We calculated the band gaps of 7 crystals that contain tin with r2SCAN+rVV10 in VASP. The table gives the values. All structures used here had first been relaxed with r2SCAN+D3(BJ). The mean atomic mass was taken from the chemical formula and was not calculated.

```
crystal            mean atomic mass (u)  band gap (eV)
ZnSnN2 (Pna2_1)                    53.0          0.537
CuSnO2 (P4mm)                      53.6          0.000
BaSnF4 (P4/nmm)                    55.3          3.769
Ti2Sn2Se3S5 (Pm)                   60.9          0.000
ZnSn5O6 (P4mm)                     62.9          0.586
Sn2SeS3 (P-3m1)                    68.8          0.000
Hf2Sn2SeS7 (P3m1)                  74.8          1.039
```

The mean atomic mass did not follow the band gap in any clear way across these crystals.